Calculated defect formation energy and maximum gap near the Fermi level of point defects in crystals that contain tungsten

This memo covers 14 point defects in crystals that contain tungsten. Their defect formation energy and maximum gap near the Fermi level were calculated with Quantum ESPRESSO 7.5 using PBE, and the results are tabulated below.

```
crystal    crystal structure                                      defect  defect formation energy (eV)  max. gap near the Fermi level (eV)
WS3                   P4/ncc                 W vacancy, cell of 31 atoms                           3.3                                 0.3
WMoO6                   P4mm   O vacancy (next to 1 W), cell of 31 atoms                           3.1                                 0.4
WS2                        –    S-on-W antisite, sheet, cell of 36 atoms                           7.2                                 0.5
W3MoO12                 Pmm2   O vacancy (site 1 of 5), cell of 31 atoms                           3.0                                 0.6
WSeS                       –          W vacancy, sheet, cell of 35 atoms                           5.7                                 0.7
GaCuW2O8                  P2            O interstitial, cell of 25 atoms                           2.3                                 0.9
WTeSe                      –  Te-on-Se antisite, sheet, cell of 36 atoms                           0.7                                 1.4
LiAlW2O8                  P2            W interstitial, cell of 25 atoms                           3.0                                 1.4
WO3                   P4/nmm                 W vacancy, cell of 31 atoms                          18.6                                 1.5
BaSrMgWO6              F-43m          Sr-on-W antisite, cell of 40 atoms                          10.9                                 2.2
MgZnW2O8                  P2   W vacancy (site 2 of 2), cell of 23 atoms                          12.8                                 2.5
Ba2MgWO6               Fm-3m                Ba vacancy, cell of 29 atoms                           8.6                                 2.8
ZnCdW2O8                  P2           Li interstitial, cell of 25 atoms                          -0.7                                 2.9
BaWO4                 I4_1/a            O interstitial, cell of 25 atoms                           1.2                                 3.7
```

For maximum gap near the Fermi level, the extremes are the O interstitial in BaWO4 at 3.7 eV and the W vacancy in WS3 at 0.3 eV, the former being the largest and the latter the smallest in the table. The maximum gap near the Fermi level and the defect formation energy do not appear to be related in any consistent way here. Averaged over the 3 crystals that contain barium, the maximum gap near the Fermi level is 2.9 eV. For the others the mean is 1.2 eV. Only neutral defects are considered. Their energies assume exchange of atoms with the pure elements.